Density and volume per atom across crystals of space group P6_3/mmc

Below are calculated density and volume per atom for 8 crystals of space group P6_3/mmc. Method: PBEsol, program: VASP. Mean atomic mass comes from the formula alone, not from the calculations.

| crystal | density (g/cm³) | mean atomic mass (u) | volume per atom (Å³) |
|---|---|---|---|
| KGaO2 | 4.2 | 35 | 13.79 |
| AlCuSe2 | 4.8 | 62 | 21.71 |
| Zn4AlGaO7 | 5.5 | 36 | 10.94 |
| ZrN | 6.3 | 53 | 13.85 |
| SrPdAs | 6.4 | 90 | 23.15 |
| PbHCl | 7.1 | 81 | 18.98 |
| HgSe | 8.3 | 140 | 28.07 |
| ZrRu2 | 10.1 | 98 | 16.04 |

On the whole, volume per atom goes up with mean atomic mass: where the mean atomic mass is higher, the volume per atom tends to be larger too. This does not hold for ZrRu2 and AlCuSe2, though: the mean atomic mass of ZrRu2 is higher (98 u compared with 62 u), yet its volume per atom is smaller than that of AlCuSe2 (16.04 Å³ compared with 21.71 Å³). Of all the crystals here, Zn4AlGaO7 has the smallest volume per atom, 10.94 Å³, and HgSe the largest, 28.07 Å³.